# Calculated band gap, electron affinity and ionisation energy for a set of films with (001) faces

For each of 11 films with (001) faces, we calculated the band gap, electron affinity and ionisation energy with revPBE, using GPAW. The atomic positions and cell shapes had already been relaxed with PBE, not with the method used for these calculations.

```
crystal      crystal structure                     film  band gap (eV)  electron affinity (eV)  ionisation energy (eV)
SrS(001)                     –  12 Å, Sr at the surface            2.7                    1.77                    4.46
GeO2(001)             P4_12_12                    5.5 Å            2.4                    5.37                    7.74
GeSnO4(001)             P2_1/c                    5.1 Å            1.1                    5.97                    7.05
SnSe2(001)               Fd-3m                   11.1 Å            0.3                    5.26                    5.58
BaF2(001)                 Pnma                   16.0 Å            5.7                    0.93                    6.63
SrMgS2(001)                  –  12 Å, Mg at the surface            1.9                    4.03                    5.92
MgSiO3(001)               C2/c                    5.0 Å            3.2                    2.39                    5.56
CoSbS(001)               P2_13                   11.7 Å            0.2                    4.21                    4.40
BaSrS2(001)                  –  12 Å, Ba at the surface            2.3                    1.38                    3.67
SrPbS2(001)                  –  12 Å, Pb at the surface            1.5                    3.10                    4.58
HfTiO4(001)               P2/c                    7.7 Å            2.2                    3.72                    5.92
```

The largest band gap in the table, 5.7 eV, is found for BaF2(001). At the other end, CoSbS(001) has the smallest band gap, 0.2 eV. In this set, a larger band gap generally comes with a smaller electron affinity, although the relation is not strict. Compare GeO2(001) and SrPbS2(001). The band gap of GeO2(001) (2.4 eV) is larger than that of SrPbS2(001) (1.5 eV), but the electron affinity of GeO2(001) (5.37 eV) is larger than that of SrPbS2(001) (3.10 eV).